The band gap and effective electron mass of crystals of three elements

For 14 crystals of three elements we have calculated the band gap and effective electron mass with optB88-vdW, using VASP 6.6.1, and the results are collected in the following table. The structures used here are not relaxed with the present method but had been relaxed earlier with r2SCAN. Unlike the other columns, the mean atomic mass is not calculated but follows from the formula alone.

\begin{tabular}{lrrrr}
\hline
crystal & structure & band gap (eV) & mean atomic mass (u) & electron mass (mₑ) \\
\hline
AlPO4 & I-4 & 5.734 & 20 & 0.57 \\
TiSiO4 & C2 & 3.619 & 23 & 2.48 \\
LiH2N & I-4 & 3.420 & 6 & 0.58 \\
ScInO3 & Cm & 2.487 & 42 & 0.34 \\
K2SnCl6 & Fm-3m & 2.387 & 46 & 0.46 \\
GeSnC2 & Cm & 1.878 & 54 & 0.18 \\
Al7GaP8 & Pm & 1.824 & 32 & 0.34 \\
AlIn2N3 & Immm & 0.974 & 50 & 0.14 \\
Al3Sb2As & I-4m2 & 0.957 & 67 & 0.12 \\
Cd6SeS5 & Cm & 0.849 & 76 & 0.10 \\
CuRhO2 & R-3m & 0.775 & 50 & 0.55 \\
ZrHfSe4 & P2\_1/m & 0.658 & 98 & 0.35 \\
K4CdAs2 & R-3m & 0.588 & 60 & 0.22 \\
Ga3In2N5 & I-4m2 & 0.542 & 51 & 0.07 \\
\hline
\end{tabular}

The effective electron mass tends to run against the mean atomic mass. Crystals whose mean atomic mass is higher mostly show a smaller effective electron mass, though not in every case. One departure from the rule is found in ZrHfSe4, whose mean atomic mass of 98 u is higher than the 50 u of AlIn2N3, while its effective electron mass of 0.35 mₑ is larger than the 0.14 mₑ of AlIn2N3.